The mean nearest-neighbour distance and density of crystals of space group P4/mmm

Using GPAW 26.7.0 with PBEsol, the mean nearest-neighbour distance and density were calculated for 11 crystals of space group P4/mmm, and the table below gives the values. The mean atomic mass follows from the chemical formula alone and is not a result of the calculations.

```
crystal      mean nearest-neighbour distance (Å)  density (g/cm³)  mean atomic mass (u)
Ti2CoPt                                   2.6225           10.338                    87
In3BrO4                                   2.2855            6.450                    61
CdSn3Pb2Te6                               3.0775            7.357                   137
CsAgGe2Cl6                                2.7364            3.702                    60
TiCo6AgC2                                 2.0147            8.469                    53
Y6AlGaC2                                  2.6071            4.851                    65
InCuPb2                                   3.1839           10.306                   148
MgTiIn2O6                                 2.0218            5.779                    40
TiNb2N3                                   2.1394            7.548                    46
Hf2NiIr                                   2.7469           15.513                   152
Sr2NbRuO6                                 2.1119            6.205                    47
```

Among these crystals, the largest mean nearest-neighbour distance belongs to InCuPb2 (3.1839 Å) and the smallest mean nearest-neighbour distance to TiCo6AgC2 (2.0147 Å). A tendency can be seen for the mean nearest-neighbour distance to be larger in crystals whose mean atomic mass is higher. TiCo6AgC2 and TiNb2N3 run against this tendency: the mean atomic mass of TiCo6AgC2 is higher (53 u against 46 u), yet its mean nearest-neighbour distance is smaller (2.0147 Å against 2.1394 Å).